**Mean nearest-neighbour distance and formation energy of crystals that contain manganese**

For 15 crystals that contain manganese, the mean nearest-neighbour distance and formation energy were calculated with SevenNet-0. The program used was SevenNet. The table below shows the results.

| crystal | mean nearest-neighbour distance (Å) | formation energy (eV/atom) |
|---|---|---|
| Mn3CoB4 (Pm) | 1.9590 | -0.44 |
| Mn6PtRuN2 (P4/mmm) | 2.0766 | -0.23 |
| MnCoAs4 (P2/m) | 2.3764 | -0.33 |
| MnHgS2 (R3m) | 2.4571 | -0.33 |
| VMnNi6 (Pmm2) | 2.4893 | -0.18 |
| MnAlFeSb (P2_1) | 2.5006 | -0.05 |
| MnFeCo3Ni3 (R-3m) | 2.5020 | -0.02 |
| MnAl4Cu (I422) | 2.5036 | -0.23 |
| ScMnCo (Imma) | 2.5436 | -0.31 |
| MnNi2Pt (P2/m) | 2.5649 | -0.13 |
| MnCoNiPt (Imma) | 2.5892 | -0.14 |
| NbMnRu2 (Heusler) | 2.6914 | -0.19 |
| MnFePd5Pt (Pmmm) | 2.7138 | -0.16 |
| Ti3Mn (Cu3Au type) | 2.7870 | -0.05 |
| MnAgPtPb (P-42m) | 2.8584 | 0.09 |

Crystals with a larger mean nearest-neighbour distance mostly have a higher formation energy as well. This is a tendency, not a strict rule. NbMnRu2 and MnAlFeSb do not follow this tendency. NbMnRu2 has the larger mean nearest-neighbour distance (2.6914 Å against 2.5006 Å), but its formation energy is lower (-0.19 eV/atom against -0.05 eV/atom). MnFePd5Pt and MnFeCo3Ni3 break the tendency too. The mean nearest-neighbour distance of MnFePd5Pt is larger, at 2.7138 Å compared with 2.5020 Å for MnFeCo3Ni3, but its formation energy is lower, at -0.16 eV/atom compared with -0.02 eV/atom.